Using HSE06 as implemented in the unnamed code, we computed the maximum atomic spin moment and band gap of 12 crystals that contain manganese. The table below summarizes these values. The crystal structures used here had been relaxed beforehand with a different method, r2SCAN. Unlike the other columns, the mean atomic mass comes from the formula rather than from the calculations.

```
crystal             structure  mean atomic mass (u)  max. spin moment of an atom (μB)  band gap (eV)
MnCd3Te4                 Pmm2                112.82                               4.5            1.9
MnCd3S4                  Pmm2                 65.05                               4.3            2.3
LaMnO3                   R-3c                 48.37                               3.7            0.0
Li4Nb3Mn3Te2O16            Cm                 35.09                               4.2            1.7
MnRhSb           half-Heusler                 93.20                               4.3            0.0
CaMnPF                 P4/nmm                 36.25                               4.1            0.0
MnB2                   P6/mmm                 25.52                               3.5            0.0
SrMnPF                 P4/nmm                 48.13                               4.3            0.0
MnNiF6                    R-3                 28.45                               2.7            3.5
Mn5Ge2                   C2/c                 59.99                               4.1            0.0
LaMnSbO                P4/nmm                 82.90                               4.3            1.2
NbMnO4                   P2/c                 35.31                               3.3            1.6
```

The maximum atomic spin moment and the mean atomic mass largely move together, so a larger maximum atomic spin moment mostly comes with a higher mean atomic mass. The trend does not hold for Li4Nb3Mn3Te2O16 and LaMnO3. Although the maximum atomic spin moment of Li4Nb3Mn3Te2O16, 4.2 μB, is larger than that of LaMnO3, 3.7 μB, its mean atomic mass is lower, at 35.09 u against 48.37 u. Among these crystals, MnCd3Te4 has the largest maximum atomic spin moment at 4.5 μB, while MnNiF6 has the smallest at 2.7 μB.